The table brings together 9 crystals of space group P-4m2 and their minimum direct gap and mean nearest-neighbour distance, every figure the result of a calculation with GFN1-xTB, run in tblite.

```
crystal   minimum direct gap (eV)  mean nearest-neighbour distance (Å)
SiC3                        3.255                               1.6961
TiSi3C4                     0.918                               1.9203
Si3Ge4Sn                    0.368                               2.4782
Zr3HfS8                     0.689                               2.5346
AlB3P4                      1.103                               2.0665
GeSiC2                      3.143                               1.9508
Si5Ge6Sn                    0.308                               2.4750
GeC3                        3.236                               1.7155
AlB3N4                      2.228                               1.6321
```

The minimum direct gap spans the range from 0.308 eV for Si5Ge6Sn to 3.255 eV for SiC3. A larger mean nearest-neighbour distance tends to go with a smaller minimum direct gap in this table.

One pair that breaks the pattern is Zr3HfS8 and Si5Ge6Sn. Although Zr3HfS8 has a larger mean nearest-neighbour distance (2.5346 Å, compared with 2.4750 Å for Si5Ge6Sn), its minimum direct gap is larger (0.689 eV, compared with 0.308 eV). The same thing happens with GeC3 and AlB3N4, whose mean nearest-neighbour distances are 1.7155 Å and 1.6321 Å respectively. Despite the larger mean nearest-neighbour distance, GeC3 ends up with a minimum direct gap of 3.236 eV, which is larger than the 2.228 eV of AlB3N4. The 4 crystals that contain carbon have a mean minimum direct gap of 2.638 eV, against 0.939 eV for the rest. Although TiSi3C4 and GeSiC2 barely differ in mean nearest-neighbour distance (1.9203 Å and 1.9508 Å), their minimum direct gap is clearly different (0.918 eV and 3.143 eV).